Below are the minimum direct gap, density, volume per atom and effective electron mass of 10 crystals that contain indium. They come from rSCAN calculations in VASP 6.6.1.

| crystal | minimum direct gap (eV) | density (g/cm³) | volume per atom (Å³) | electron mass (mₑ) |
|---|---|---|---|---|
| In4AsP3 (Cm) | 0.8 | 4.941 | 26.3 | 0.06 |
| Mg2In2CdSiO8 (Cm) | 2.0 | 5.449 | 11.9 | 0.30 |
| InAlN2 (P3m1) | 1.4 | 5.466 | 12.9 | 0.18 |
| LaInO3 (P3m1) | 2.1 | 6.923 | 14.5 | 0.31 |
| ScInN2 (P-4m2) | 2.3 | 5.195 | 15.0 | 0.28 |
| Al3InAs4 (R3m) | 1.5 | 4.254 | 24.2 | 0.32 |
| Al2GaIn2Sb5 (Cm) | 0.7 | 5.061 | 31.6 | 0.05 |
| GaInP2 (P-4m2) | 1.3 | 4.479 | 22.8 | 0.11 |
| Rb2InAgF6 (Fm-3m) | 2.2 | 4.787 | 17.6 | 0.47 |
| YIn2N3 (P-3m1) | 1.4 | 7.530 | 13.3 | 0.15 |

Effective electron mass and minimum direct gap mostly rise together. A larger effective electron mass usually comes with a larger minimum direct gap. Al3InAs4 and ScInN2 go against this trend. The effective electron mass of Al3InAs4 is larger (0.32 mₑ against 0.28 mₑ). Yet its minimum direct gap is smaller: 1.5 eV against 2.3 eV. The mean minimum direct gap is 1.2 eV among the 3 crystals that contain aluminium and 1.7 eV among the remaining ones.